**Results: volume per atom and density of crystals that contain tellurium**

This page collects the volume per atom and density of 10 crystals that contain tellurium, as calculated with SevenNet-0 in SevenNet 0.13.0. The mean atomic mass depends only on the formula, so it is not an outcome of the calculations.

| crystal | structure | mean atomic mass (u) | volume per atom (Å³) | density (g/cm³) |
|---|---|---|---|---|
| Na2CeTe2F | Cmmm | 76.72 | 31.9 | 4.0 |
| CaTiTeO2 | P3m1 | 49.51 | 16.9 | 4.9 |
| Sc3GaTe5Se | Pm | 92.16 | 30.7 | 5.0 |
| Al2CuAgTe4 | P1 | 91.97 | 29.9 | 5.1 |
| ZnCdTeSe | P3m1 | 96.09 | 29.7 | 5.4 |
| ZnCd2Te3 | Imm2 | 112.17 | 34.0 | 5.5 |
| ZnHgTeSe | R3m | 118.14 | 30.0 | 6.5 |
| Cd2Pb8Te5S5 | Cm | 134.04 | 30.7 | 7.3 |
| ReTeS | F-43m | 115.29 | 22.8 | 8.4 |
| IrTe2 | CdI2 type | 149.14 | 25.1 | 9.9 |

There is a general tendency here: where the density is higher, the mean atomic mass is usually higher as well. This does not hold for CaTiTeO2 and Na2CeTe2F. The density of CaTiTeO2 is higher (4.9 g/cm³ against 4.0 g/cm³), but its mean atomic mass of 49.51 u is lower than the 76.72 u of Na2CeTe2F. Na2CeTe2F has heavier atoms than CaTiTeO2 but is less dense. The reason is the volume per atom, which is 31.9 Å³ for Na2CeTe2F and 16.9 Å³ for CaTiTeO2. In this set, Na2CeTe2F has the lowest density, at 4.0 g/cm³, and IrTe2 the highest density, at 9.9 g/cm³.